### Point defects in crystals that contain aluminium, calculated gap between filled and empty levels and maximum atomic spin moment

The table lists the gap between filled and empty levels and maximum atomic spin moment of 8 point defects in crystals that contain aluminium, calculated with PBE+D4 in CP2K. Structural relaxation preceded these calculations and was carried out with PBEsol.

```
crystal    crystal structure                                                                defect  gap between filled and empty levels (eV)  max. spin moment of an atom (μB)
Al2PN                   P3m1                                           P vacancy, cell of 35 atoms                                     0.000                             0.542
GaAlN2                  P3m1                                          Al vacancy, cell of 35 atoms                                     0.318                             0.731
AlN                 wurtzite  C-doped, +0.75% biaxial strain in the (0001) plane, cell of 36 atoms                                     0.341                             0.577
LiAlO2                  R-3m                                      H interstitial, cell of 29 atoms                                     1.725                             0.850
AlSb             zinc blende                                   Al-on-Sb antisite, cell of 32 atoms                                     0.000                             0.000
Al2O3                   C2/m                                                               8.33% N                                     1.706                             0.881
AlGaIn2O6                 R3                            In vacancy (site 1 of 2), cell of 39 atoms                                     0.000                             0.540
Al3InO6                   R3                            Al vacancy (site 3 of 3), cell of 39 atoms                                     0.000                             0.402
```

The gap between filled and empty levels is mostly larger where the maximum atomic spin moment is larger, though not in every case. The tendency does not hold for the Al vacancy in GaAlN2 and C-doped AlN. The maximum atomic spin moment of the Al vacancy in GaAlN2 is larger, 0.731 μB against 0.577 μB, but its gap between filled and empty levels, 0.318 eV, is smaller than that of C-doped AlN, 0.341 eV. Crystals that contain oxygen, 4 in number, average a gap between filled and empty levels of 0.858 eV. The rest average 0.165 eV.